A table of calculated elastic constant C33 and lattice parameter a for crystals of space group I-42m that contain tellurium

Using VASP and PBEsol, we determined the elastic constant C33 and lattice parameter a of 16 crystals of space group I-42m that contain tellurium. The table summarizes these results. These results did not indicate whether all listed crystals are accessible in practice, and some of them have been described only on paper.

| crystal | C33 (GPa) | a (Å) |
|---|---|---|
| Ag2HgSiTe4 | 58.89 | 6.2802 |
| AlCd2AuTe4 | 61.82 | 6.3406 |
| Cu3SbTe4 | 72.93 | 6.0283 |
| ZnCu2GeTe4 | 75.43 | 5.9939 |
| Zn2AlAuTe4 | 71.68 | 6.1398 |
| Cu2HgGeTe4 | 68.65 | 6.1376 |
| CdCu2SiTe4 | 72.62 | 6.0964 |
| Mg2AlCuTe4 | 62.59 | 6.1829 |
| Rb2HgSnTe4 | 40.90 | 8.7478 |
| NbCu3Te4 | 73.29 | 5.9594 |
| Au2HgSiTe4 | 62.53 | 6.3111 |
| In4GeBi2Te | 53.76 | 6.5331 |
| TlAgHg2Te4 | 51.81 | 6.4924 |
| AlCd2CuTe4 | 65.05 | 6.2167 |
| Cu2HgSiTe4 | 72.62 | 6.1007 |
| Mg2AlAuTe4 | 57.77 | 6.3207 |

In general, a higher elastic constant C33 went together with a smaller lattice parameter a, although not in every case. The comparison of AlCd2AuTe4 with Ag2HgSiTe4 ran counter to this: an elastic constant C33 of 61.82 GPa against 58.89 GPa came with a lattice parameter a of 6.3406 Å against 6.2802 Å, so the lattice parameter a of AlCd2AuTe4 was larger.

In the series Cu2HgSiTe4 72.62 GPa, Ag2HgSiTe4 58.89 GPa, Au2HgSiTe4 62.53 GPa, where only one element changed down its group, the elastic constant C33 rose at some steps and fell at others. The highest elastic constant C33 in the table was found for ZnCu2GeTe4, at 75.43 GPa, and the lowest for Rb2HgSnTe4, at 40.90 GPa. The 8 crystals that contain copper had a mean elastic constant C33 of 70.40 GPa, compared with 57.40 GPa for the others.